# Density of states near the Fermi level and work function in a set of films with (010) faces

This table covers 11 films with (010) faces. For each crystal it gives the density of states near the Fermi level and work function. The values come from calculations with PW91, run in SIESTA. The structures used here were not relaxed with the same method. Their relaxation had been done with PBEsol.

| crystal | crystal structure | film | DOS within 0.2 eV of the Fermi level (states/eV per atom) | work function (eV) |
|---|---|---|---|---|
| FeB(010) | Pnma | 8.8 Å | 0.874 | 4.787 |
| AgAu3(010) | C2/m | 8.6 Å | 0.253 | 4.562 |
| Al5Ni2Cu3(010) | Cm | 6.0 Å | 0.478 | 4.530 |
| TiPdSi2(010) | P2_1/m | 3.5 Å | 0.763 | 4.385 |
| CoNi2PtSi4(010) | – | 12 Å, Pt at the surface | 0.436 | 4.357 |
| Ta2NbN3(010) | Imm2 | 13.5 Å | 0.370 | 4.298 |
| VNi2(010) | Immm | 5.3 Å | 1.680 | 4.159 |
| CoNi2IrSi4(010) | – | 12 Å, Ir at the surface | 0.419 | 4.146 |
| CoCuAg2(010) | C2/m | 8.0 Å | 0.785 | 4.050 |
| CoNiSi2(010) | – | 12 Å, Co at the surface | 0.476 | 3.895 |
| ZrWSi(010) | Ima2 | 12.5 Å | 0.777 | 3.062 |

No clear link between the density of states near the Fermi level and the work function appears in this table. The 5 crystals that contain silicon have a mean work function of 3.969 eV. The remaining crystals have a mean of 4.398 eV. The density of states near the Fermi level is almost equal for CoCuAg2(010) (0.785 states/eV per atom) and ZrWSi(010) (0.777 states/eV per atom). The work function is not. It is 4.050 eV for CoCuAg2(010) and 3.062 eV for ZrWSi(010).